## A table of formation energy, mean nearest-neighbour distance and density of states near the Fermi level for crystals of three elements

The following table gives 8 crystals of three elements together with their formation energy, mean nearest-neighbour distance and density of states near the Fermi level, as obtained from SOGGA11 calculations run in VASP. Unlike the other columns, the mean atomic mass needs no calculation of this kind, since it is fixed by the formula.

```
crystal,structure,formation energy (eV/atom),mean nearest-neighbour distance (Å),DOS within 0.2 eV of the Fermi level (states/eV per atom),mean atomic mass (u)
Al2RuMo5,P-4m2,-0.2520,2.52,0.59,79.35
V3MoN4,P-6m2,-1.0249,2.09,0.34,38.10
Al2WMo5,P-4m2,-0.2353,2.55,0.46,89.69
Ta3MoN4,P-6m2,-1.0242,2.21,0.38,86.85
W3MoN4,P-6m2,-0.2404,2.17,0.49,87.94
Ti3MoN4,P-6m2,-1.2080,2.13,0.70,36.95
V2GeC,P6_3/mmc,-0.6832,2.22,0.73,46.63
Lu2BiP,P4/nmm,-1.0695,2.75,0.14,147.47
```

The mean nearest-neighbour distance ranges from 2.09 Å for V3MoN4 up to 2.75 Å for Lu2BiP. The mean nearest-neighbour distance follows the mean atomic mass fairly well here. In most pairs of crystals, the one with the higher mean atomic mass also has the larger mean nearest-neighbour distance. W3MoN4 and Al2RuMo5 are an example that does not fit. Although the mean atomic mass of W3MoN4 is higher (87.94 u, versus 79.35 u for Al2RuMo5), its mean nearest-neighbour distance is smaller (2.17 Å, versus 2.52 Å).